Computed band gap and density in crystals of space group P4/mmm that contain bromine

We calculated the band gap and density of 12 crystals of space group P4/mmm that contain bromine with PBEsol in the unnamed code and give the results in the table. Mean atomic masses are given for comparison. They follow from the formula and are not an output of the calculations.

```
crystal	band gap (eV)	density (g/cm³)	mean atomic mass (u)
InBi2BrO4	1.352	8.473	84.6
PrBi2BrO4	0.000	8.366	87.8
YBi2BrO4	1.211	7.962	81.3
YSb2BrO4	0.592	6.235	59.5
Cs2AuSbBr6	0.000	5.153	106.4
Cs2AgPBr6	0.000	4.831	88.4
RbPbI2Br	1.181	4.540	125.3
Cs2BrCl	4.691	4.392	95.3
CsFeBr4	0.275	4.083	84.7
CaMnPBr	0.000	3.866	51.5
KFeBr4	0.251	3.400	69.1
K2BrCl	4.648	2.442	48.4
```

Sorted by mean atomic mass, the crystals show no clear pattern in their band gaps.